# Calculated mean nearest-neighbour distance, minimum optical phonon frequency, maximum zone-centre phonon frequency without LO shift and formation energy of crystals of space group R3m

We report the mean nearest-neighbour distance, minimum optical phonon frequency, maximum zone-centre phonon frequency without LO shift and formation energy of 9 crystals of space group R3m. Every value results from a calculation with PET-OMat-S in UPET.

```
crystal,mean nearest-neighbour distance (Å),min. optical phonon at Γ (cm⁻¹),"max. phonon at Γ, no LO shift (cm⁻¹)",formation energy (eV/atom)
Sc2AlGaN4,2.16,102.73,695.73,-1.25
Mn2NiAgSb2,2.59,59.28,225.99,0.02
SrTiNi2Bi2,2.62,58.30,250.63,-0.34
Ga5As2P3,2.41,46.53,361.67,-0.38
GaIn3P4,2.50,45.33,344.90,-0.25
Al4GaSb5,2.70,34.81,320.52,-0.15
AlHgSbSe,2.57,29.21,333.72,-0.25
Cd5Hg2TeS6,2.59,18.96,279.53,-0.45
Si3Sn2C3,2.07,-298.23,812.04,1.11
```

The mean nearest-neighbour distance and the maximum zone-centre phonon frequency without LO shift run in opposite directions: where the mean nearest-neighbour distance is larger, the maximum zone-centre phonon frequency without LO shift is usually lower. One exception is Al4GaSb5: its mean nearest-neighbour distance is larger than that of Mn2NiAgSb2 (2.70 Å against 2.59 Å), yet its maximum zone-centre phonon frequency without LO shift is higher (320.52 cm⁻¹ against 225.99 cm⁻¹). The table spans mean nearest-neighbour distance values between 2.07 Å, for Si3Sn2C3, and 2.70 Å, for Al4GaSb5. A minus sign in front of a frequency marks it as imaginary. Such a mode means that the crystal is unstable in the structure listed.